# Aluminium-doped crystals that contain germanium, with calculated change in volume per atom and substitution energy

Listed here are 10 aluminium-doped crystals that contain germanium together with their change in volume per atom and substitution energy. The values were computed with PET-MAD-S 1.6 in UPET.

| crystal | crystal structure | defect | change in volume (%) | substitution energy (eV) |
|---|---|---|---|---|
| GeSn3O8 | Pmmm | Al-doped, cell of 24 atoms | -2.79 | -1.251 |
| SiGe4Sn3 | Cm | Al-doped, cell of 32 atoms | -1.56 | -0.119 |
| Pt2SiGe | Pm | Al-doped, cell of 32 atoms | -0.44 | -1.342 |
| V3Ge | Pm-3n | Al-doped, cell of 32 atoms | 0.41 | 0.774 |
| WSiGe | I4mm | Al-doped, cell of 27 atoms | 0.43 | -0.250 |
| Si5Ge3 | R3m | Al-doped, cell of 32 atoms | 0.64 | 0.458 |
| Si3Ge5 | R3m | Al-doped, cell of 32 atoms | 0.75 | 0.082 |
| Si4GeC5 | P3m1 | Al-doped, cell of 40 atoms | 0.89 | 1.074 |
| Si14GeSn | P-42m | Al-doped, cell of 32 atoms | 0.99 | 0.514 |
| Si3GeO8 | Cmmm | Al-doped, cell of 24 atoms | 2.21 | 1.245 |

In general, the substitution energy is higher where the change in volume per atom is larger. Al-doped Si3Ge5 and Al-doped V3Ge do not follow the tendency. The change in volume per atom is 0.75 % for Al-doped Si3Ge5 and 0.41 % for Al-doped V3Ge, so larger for Al-doped Si3Ge5, while the substitution energy of Al-doped Si3Ge5 (0.082 eV) is lower than that of Al-doped V3Ge (0.774 eV). The substitution energy ranges from -1.342 eV for Al-doped Pt2SiGe to 1.245 eV for Al-doped Si3GeO8.

Energies are stated for neutral defects, where atoms are exchanged with the pure elements.